# Mean nearest-neighbour distance and density for a set of crystals that contain platinum

Here are the mean nearest-neighbour distance and density I calculated for 7 crystals that contain platinum, using PBEsol as implemented in VASP.

```
crystal,structure,mean nearest-neighbour distance (Å),density (g/cm³)
MnFe2Ni5Pt4,P4mm,2.54,13.8
Pt2Ge3,Pnma,2.49,11.7
PtSi2,fluorite,2.49,8.7
La2PtSnO6,R-3,2.15,8.4
Al2Ni2CuPt,P-4m2,2.42,7.9
NiPtS2,Pmmm,2.20,7.9
Rb2ZnPtCl6,P-3m1,2.66,4.3
```

Between the mean nearest-neighbour distance and the density I can see no clear relation in this table. No crystal in the table has a mean nearest-neighbour distance above that of Rb2ZnPtCl6, which is 2.66 Å, or below that of La2PtSnO6, which is 2.15 Å.